**Calculated mean nearest-neighbour distance, band gap and ionisation energy of films that contain lead**

Using the unnamed code with PBEsol, we calculated the mean nearest-neighbour distance, band gap and ionisation energy of 16 films that contain lead. The results are tabulated here.

| crystal | crystal structure | film | mean nearest-neighbour distance (Å) | band gap (eV) | ionisation energy (eV) |
|---|---|---|---|---|---|
| PbS(001) | rock salt | 11.8 Å | 2.727 | 1.14 | 4.442 |
| CdPb4Te5(110) | I4/m | 14.2 Å | 2.991 | 0.60 | 4.492 |
| Pb3TeSeS(11-20) | P3m1 | 6.5 Å | 2.767 | 0.52 | 4.564 |
| PbTe(001) | rock salt | 12.9 Å | 3.055 | 1.01 | 4.607 |
| SnPb2Se3(11-20) | P-3m1 | 4.3 Å | 2.773 | 1.25 | 4.629 |
| Pb5Te2Se2S(11-20) | R3m | 8.8 Å | 2.857 | 0.98 | 4.766 |
| GeSnPb3C3(11-20) | P3m1 | 7.9 Å | 2.260 | 0.37 | 4.772 |
| K2Ge2Pb2O7(10-10) | P-3 | 15.0 Å | 1.966 | 2.52 | 4.805 |
| CdPbAsP(010) | Cc | 8.6 Å | 2.570 | 0.45 | 4.953 |
| PbSnS2(10-10) | R-3m | 7.1 Å | 2.663 | 0.72 | 4.971 |
| ZrTiPb2O6(010) | Amm2 | 4.0 Å | 1.979 | 1.35 | 4.998 |
| GePbSe2(110) | – | 9 Å, Ge at the surface | 2.733 | 0.58 | 5.201 |
| Ti3Pb2O8(110) | C2/m | 16.0 Å | 1.957 | 1.93 | 5.207 |
| Pb3O4(100) | Pbam | 10.2 Å | 2.223 | 1.30 | 6.117 |
| PbClF(100) | P4/nmm | 4.1 Å | 2.473 | 3.72 | 7.025 |
| WPbO4(001) | I4_1/a | 14.9 Å | 1.916 | 3.03 | 7.070 |

We find the smallest mean nearest-neighbour distance for WPbO4(001), 1.916 Å, and the largest for PbTe(001), 3.055 Å. The data show a tendency for mean nearest-neighbour distance to be smaller where ionisation energy is higher. For GePbSe2(110) and GeSnPb3C3(11-20), the trend is reversed: 5.201 eV against 4.772 eV in ionisation energy, but 2.733 Å against 2.260 Å in mean nearest-neighbour distance, so the mean nearest-neighbour distance of GePbSe2(110) is larger. Pb5Te2Se2S(11-20) and PbS(001) also deviate from this trend. Although Pb5Te2Se2S(11-20) has the higher ionisation energy (4.766 eV against 4.442 eV for PbS(001)), its mean nearest-neighbour distance is larger, at 2.857 Å compared with 2.727 Å. Nearly the same ionisation energy (4.766 eV, 4.772 eV) does not imply similar mean nearest-neighbour distance, as Pb5Te2Se2S(11-20) (2.857 Å) and GeSnPb3C3(11-20) (2.260 Å) show.